We calculated the transverse speed of sound and elastic constant C33 for 7 crystals of space group R3m with PET-MAD-S 1.6 in UPET. The results are given in the table.

| crystal | transverse speed of sound (km/s) | C33 (GPa) |
|---|---|---|
| Ge4Sn7C3 | 2.4 | 147 |
| Al5As4P | 3.5 | 142 |
| AlInBi2 | 1.8 | 77 |
| Sr2CdPt | 1.5 | 42 |
| GaInSe2 | 1.7 | 37 |
| Sr2ZnPt | 1.7 | 47 |
| Sr2HgPt | 1.3 | 40 |

The table showed a tendency for the transverse speed of sound to be higher in crystals whose elastic constant C33 was higher. For Sr2CdPt compared with GaInSe2, the tendency was reversed. The elastic constant C33 was 42 GPa against 37 GPa, while the transverse speed of sound was 1.5 km/s against 1.7 km/s, so Sr2CdPt had the higher elastic constant C33 and still the lower transverse speed of sound. We split the table into the 3 crystals that contain strontium and the others. The mean transverse speed of sound was 1.5 km/s for the first group and 2.4 km/s for the second.